For 9 crystals that contain iodine I have put together the density, volume per atom and band gap below. None of these numbers are measured. They come from MS2 calculations run in GPAW. The mean atomic mass is not a result of the calculations. It follows directly from the formula.

```
crystal         structure  mean atomic mass (u)  density (g/cm³)  volume per atom (Å³)  band gap (eV)
CsI             CsCl type                   130             4.36                 49.43            4.6
RbI             rock salt                   106             3.45                 51.08            4.5
CuI           zinc blende                    95             5.89                 26.84            1.4
Cs4IBr3             Im-3m                   112             4.33                 43.03            4.9
Cs2IBr             P4/mmm                   118             4.33                 45.32            4.7
CuI              wurtzite                    95             5.90                 26.80            1.5
Cu3AgI4             P-43m                   101             5.83                 28.68            1.3
TlPbI3   cubic perovskite                   158             5.42                 48.50            1.2
Na3LiI4             P-43m                    73             2.95                 41.09            4.6
```

There is a tendency for a higher mean atomic mass to go with a larger volume per atom. It is a tendency, not a strict rule. An example that does not fit is Cs2IBr, whose mean atomic mass of 118 u is higher than the 106 u of RbI, while its volume per atom, at 45.32 Å³, is smaller than the 51.08 Å³ of RbI.

If you separate out the 3 crystals that contain copper, their mean volume per atom is 27.44 Å³, compared with 46.41 Å³ for the rest. The volume per atom ranges from 26.80 Å³ for CuI (wurtzite) up to 51.08 Å³ for RbI.